The table below lists the band gap and bulk modulus of 7 crystals of 5 elements, all calculated with PBEsol in VASP.

```
crystal       structure  band gap (eV)  bulk modulus (GPa)
Mg2ZnHgTe3Se         Pm           0.23                41.7
AlGaIn2Sb3As       Pmm2           0.00                49.7
GaIn3SbAs2P          Pm           0.00                56.5
AlGaIn2As2P2       Fmm2           0.68                68.9
Ti2SiGeN4O2          P1           2.48                94.3
ZrHfTiSiO8           P2           2.67               196.6
ZrHfGeSnO8           Pm           2.04               213.7
```

For the 3 entries that contain oxygen, the mean band gap comes to 2.40 eV. For all other entries it is 0.23 eV. There is a rough trend in the table: a larger band gap mostly comes with a higher bulk modulus. Take Mg2ZnHgTe3Se (band gap 0.23 eV, bulk modulus 41.7 GPa) and GaIn3SbAs2P (band gap 0.00 eV, bulk modulus 56.5 GPa). The first has the larger band gap, but its bulk modulus is lower, which goes against the trend. Expect band gaps from PBEsol to be smaller than measured ones in most cases.